This table holds volume per atom, lattice parameter c and density for 9 crystals of space group I4/mmm that contain oxygen. The values come from r2SCAN calculations run in the unnamed code. The mean atomic mass is not a result of the calculations. It follows directly from the formula.

```
crystal	volume per atom (Å³)	c (Å)	density (g/cm³)	mean atomic mass (u)
Bi2SeO2	18.61	12.2808	9.4	105.8
Ca2CuCl2O2	16.11	15.3048	3.6	35.2
La2CuO4	14.36	12.6252	6.7	57.9
Ce2CuO4	13.35	11.8860	7.2	58.3
Nd2CuO4	13.17	11.9566	7.5	59.4
Gd2CuO4	12.76	11.8747	8.2	63.1
Y2CuO4	12.28	11.6382	5.9	43.6
Lu2CuO4	11.71	11.3687	9.7	68.2
Sc2CuO4	10.57	10.8287	4.9	31.1
```

Of all entries, Ca2CuCl2O2 has the largest lattice parameter c (15.3048 Å) and Sc2CuO4 the smallest lattice parameter c (10.8287 Å). There is a tendency for the lattice parameter c to be larger in crystals whose volume per atom is larger.

Bi2SeO2 and Ca2CuCl2O2 go against this. The volume per atom is 18.61 Å³ for Bi2SeO2 and 16.11 Å³ for Ca2CuCl2O2, while the lattice parameter c is 12.2808 Å for Bi2SeO2 and 15.3048 Å for Ca2CuCl2O2, so Bi2SeO2 has the smaller lattice parameter c despite its larger volume per atom. Replacing one element by its heavier group neighbours, as in Sc2CuO4 10.8287 Å, Y2CuO4 11.6382 Å, La2CuO4 12.6252 Å, increases the lattice parameter c each time.